# Crystals that contain oxygen: mean nearest-neighbour distance and band gap

The numbers below are calculated, not measured: mean nearest-neighbour distance and band gap for 10 crystals that contain oxygen, obtained with PBE in CP2K. Unlike the other columns, the mean atomic mass is simply worked out from the formula.

```json
[
  {"crystal": "LaFeAsO", "structure": "P4/nmm", "mean nearest-neighbour distance (Å)": 2.3641, "mean atomic mass (u)": 71, "band gap (eV)": 0.0},
  {"crystal": "NbSnO3", "structure": "cubic perovskite", "mean nearest-neighbour distance (Å)": 2.2064, "mean atomic mass (u)": 52, "band gap (eV)": 0.0},
  {"crystal": "Hf2TiN2O", "structure": "I4/mmm", "mean nearest-neighbour distance (Å)": 2.1991, "mean atomic mass (u)": 75, "band gap (eV)": 0.0},
  {"crystal": "Sr2NbBiO6", "structure": "I4/m", "mean nearest-neighbour distance (Å)": 2.1693, "mean atomic mass (u)": 57, "band gap (eV)": 2.2},
  {"crystal": "Sr2TiNbO6", "structure": "P4/mmm", "mean nearest-neighbour distance (Å)": 2.1538, "mean atomic mass (u)": 41, "band gap (eV)": 0.0},
  {"crystal": "La2MoO6", "structure": "I-42m", "mean nearest-neighbour distance (Å)": 2.0765, "mean atomic mass (u)": 52, "band gap (eV)": 3.5},
  {"crystal": "LaYTaNbO8", "structure": "P2", "mean nearest-neighbour distance (Å)": 1.9941, "mean atomic mass (u)": 52, "band gap (eV)": 3.5},
  {"crystal": "VInO4", "structure": "P-42_1m", "mean nearest-neighbour distance (Å)": 1.8866, "mean atomic mass (u)": 38, "band gap (eV)": 0.8},
  {"crystal": "YNbGe2O8", "structure": "I-4", "mean nearest-neighbour distance (Å)": 1.8652, "mean atomic mass (u)": 38, "band gap (eV)": 2.7},
  {"crystal": "CaHClO", "structure": "P6_3mc", "mean nearest-neighbour distance (Å)": 1.7669, "mean atomic mass (u)": 23, "band gap (eV)": 5.2}
]
```

The largest mean nearest-neighbour distance in the table belongs to LaFeAsO (2.3641 Å). The smallest belongs to CaHClO (1.7669 Å). There is a general tendency for the mean nearest-neighbour distance to be larger when the mean atomic mass is higher, but it is a tendency, not a strict rule. For Sr2NbBiO6 and NbSnO3, the mean atomic mass is 57 u and 52 u, and the mean nearest-neighbour distance is 2.1693 Å and 2.2064 Å. Here the crystal with the higher mean atomic mass has the smaller mean nearest-neighbour distance, against the tendency. Another exception: LaYTaNbO8 has a higher mean atomic mass than Sr2TiNbO6 (52 u against 41 u), but its mean nearest-neighbour distance is smaller, 1.9941 Å compared with 2.1538 Å.